## Work function, mean nearest-neighbour distance and density of states near the Fermi level across films that contain silicon

This brief covers 10 films that contain silicon. Their work function, mean nearest-neighbour distance and density of states near the Fermi level, as listed in the table, were calculated with PBE in GPAW 26.7.0.

```
crystal          crystal structure                     film  work function (eV)  mean nearest-neighbour distance (Å)  DOS within 0.2 eV of the Fermi level (states/eV per atom)
LiCo2CuSi4(010)                  –  12 Å, Li at the surface               2.545                                 2.34                                                      0.428
PdPtSi2(010)                P2_1/m                    5.4 Å               4.662                                 2.41                                                      0.430
WSiGe(010)                    Cmmm                   12.1 Å               4.338                                 2.60                                                      0.485
HfTiSiC(010)                Pmc2_1                    9.6 Å               3.950                                 2.25                                                      0.493
CoPtSi2(010)                     –   7 Å, Co at the surface               4.711                                 2.25                                                      0.604
PdWSi(001)                    Pnma                    3.7 Å               4.362                                 2.43                                                      0.611
TiMoSi4(110)                  F222                    6.1 Å               4.243                                 2.45                                                      0.619
TiIrSi2(010)                Pmc2_1                   14.0 Å               4.679                                 2.41                                                      0.642
TaIrSi(010)                   Pnma                    5.7 Å               4.694                                 2.45                                                      0.671
CoNiSiGe(010)               Pmn2_1                   10.7 Å               4.693                                 2.32                                                      0.800
```

Within this set, the density of states near the Fermi level shows no consistent dependence on the mean nearest-neighbour distance.